Calculated density of states near the Fermi level and maximum atomic spin moment of films with (100) faces

The density of states near the Fermi level and maximum atomic spin moment reported here for 13 films with (100) faces are calculated values. They were obtained with GPAW, using LDA. All calculations were performed on structures previously relaxed with PBEsol.

\begin{tabular}{lrrrr}
\hline
crystal & crystal structure & film & DOS within 0.2 eV of the Fermi level (states/eV per atom) & max. spin moment of an atom (μB) \\
\hline
CaFe2P2(100) & I4/mmm & 5.7 Å & 0.89 & 0.437 \\
TiVSiGe(100) & – & 7 Å, V at the surface & 0.85 & 0.791 \\
CoCu(100) & C2/m & 16.2 Å & 0.94 & 1.561 \\
Mo2SO3(100) & – & 9 Å, S at the surface & 0.73 & 0.950 \\
CaFe2As2(100) & I4/mmm & 5.9 Å & 0.98 & 1.514 \\
Co3Pd2Ir(100) & – & 8 Å, Ir at the surface & 1.35 & 1.908 \\
Mo2SeO3(100) & – & 9 Å, Se at the surface & 0.74 & 0.889 \\
Ni2Pd(100) & Immm & 6.5 Å & 1.87 & 0.825 \\
V2W5Si5Ge3(100) & – & 8 Å, V at the surface & 0.75 & 0.678 \\
BaFe2AsP(100) & I4mm & 3.8 Å & 0.95 & 1.916 \\
LiMnAs(100) & P4/nmm & 9.6 Å & 0.59 & 2.753 \\
NbVSe4(100) & Cmmm & 8.7 Å & 0.60 & 1.090 \\
TiVSi2(100) & – & 7 Å, V at the surface & 0.92 & 0.001 \\
\hline
\end{tabular}

No clear relation between the maximum atomic spin moment and the density of states near the Fermi level is apparent in this table. The 3 crystals that contain arsenic have a mean maximum atomic spin moment of 2.061 μB, whereas the mean for the remaining crystals is 0.913 μB.